## Computed work function, surface energy and mean nearest-neighbour distance for a set of films with (100) faces

I calculated the work function, surface energy and mean nearest-neighbour distance of 12 films with (100) faces with LDA, using VASP, and the values are collected below.

| crystal | crystal structure | film | work function (eV) | surface energy (J/m²) | mean nearest-neighbour distance (Å) |
|---|---|---|---|---|---|
| CoRh(100) | Pmmn | 6.5 Å | 4.89 | 3.0 | 2.42 |
| SiPbO4(100) | Pmn2_1 | 7.5 Å | 6.73 | 1.0 | 1.86 |
| MgSn(100) | Pmmn | 10.6 Å | 3.98 | 0.6 | 2.90 |
| CoNi2Si6(100) | Immm | 5.6 Å | 5.09 | 1.8 | 2.28 |
| Co3Ni2Si10(100) | C2/m | 10.8 Å | 5.15 | 2.2 | 2.26 |
| SrAg2Si2(100) | I4/mmm | 8.6 Å | 4.15 | 1.2 | 2.58 |
| YB4(100) | P4/mbm | 7.0 Å | 3.94 | 2.8 | 1.84 |
| TiNb2Al9(100) | C2/m | 6.8 Å | 4.53 | 1.9 | 2.64 |
| Al8Co3(100) | C2/m | 4.0 Å | 4.40 | 1.7 | 2.35 |
| NiGe(100) | Pnma | 7.9 Å | 4.89 | 2.2 | 2.33 |
| Sc2InN3(100) | C2/m | 14.2 Å | 4.38 | 2.5 | 2.17 |
| PtIrGe2(100) | Pmn2_1 | 5.5 Å | 5.01 | 1.8 | 2.43 |

I find no clear link between the work function and the mean nearest-neighbour distance in this set. MgSn(100) and YB4(100) are almost equal in work function, at 3.98 eV and 3.94 eV. Their mean nearest-neighbour distances, 2.90 Å and 1.84 Å, are clearly apart.

Split by whether they contain silicon, the crystals give mean work functions of 5.28 eV (the 4 that do) and 4.50 eV (the rest). Of all entries, SiPbO4(100) shows the largest work function, at 6.73 eV, while the smallest work function belongs to YB4(100), at 3.94 eV.